# Calculated work function and density of states near the Fermi level of films that contain nickel

Each row of the table is one of 7 films that contain nickel, and the columns give its work function and density of states near the Fermi level. The numbers were calculated in VASP with r2SCAN. The crystal structures were relaxed beforehand with a different method, PBEsol.

| crystal | crystal structure | film | work function (eV) | DOS within 0.2 eV of the Fermi level (states/eV per atom) |
|---|---|---|---|---|
| Ni2PtMo3(110) | – | 11 Å, Pt at the surface | 4.8 | 0.97 |
| NiPd3(001) | C2/c | 4.4 Å | 5.1 | 0.78 |
| NiRuSi4(101) | P4/mmm | 9.5 Å | 5.1 | 0.49 |
| NiCu2Sn(010) | P2_1/m | 6.4 Å | 4.7 | 0.49 |
| YNi2B2C(100) | I4/mmm | 7.0 Å | 4.1 | 0.43 |
| Al2Ni(100) | Immm | 7.8 Å | 4.6 | 0.30 |
| NiPt5Si3(010) | Amm2 | 22.5 Å | 5.2 | 0.22 |

Ni2PtMo3(110) has the highest density of states near the Fermi level in the table, at 0.97 states/eV per atom. The lowest density of states near the Fermi level belongs to NiPt5Si3(010), at 0.22 states/eV per atom. Sorting by work function does not put the crystals in any recognisable order of density of states near the Fermi level.